Runs in the unnamed plane-wave code with PBEsol gave the gap between filled and empty levels and outward shift of the neighbours of the 8 point defects in crystals that contain zinc listed in the table.

| crystal | crystal structure | defect | gap between filled and empty levels (eV) | mean outward shift of neighbours (Å) |
|---|---|---|---|---|
| Mg3Zn2O5 | R-3m | Mg vacancy (site 2 of 2), cell of 39 atoms | 0.000 | 0.132 |
| MgZnO2 | C2/m | Zn vacancy (site 1 of 2), cell of 23 atoms | 0.000 | 0.108 |
| Mg2ZnO3 | P-3m1 | O vacancy (next to 6 Mg), cell of 23 atoms | 1.072 | 0.014 |
| Zn5CdTe6 | Cm | Te vacancy (site 3 of 6), cell of 23 atoms | 1.106 | -0.027 |
| ZnCd3SeS3 | Ima2 | S-on-Se antisite, cell of 32 atoms | 0.952 | -0.082 |
| Zn6Se5S | P3m1 | Zn vacancy (site 3 of 6), cell of 47 atoms | 0.000 | -0.101 |
| Zn2CdHg2Te5 | Imm2 | Zn vacancy (site 1 of 2), cell of 29 atoms | 0.000 | -0.171 |
| Zn3Cd4SeS6 | R3m | Cd vacancy (site 1 of 4), cell of 41 atoms | 0.000 | -0.216 |

The outward shift of the neighbours ranged from -0.216 Å for the Cd vacancy in Zn3Cd4SeS6 up to 0.132 Å for the Mg vacancy in Mg3Zn2O5. In this table, knowing the outward shift of the neighbours of a crystal said little about its gap between filled and empty levels.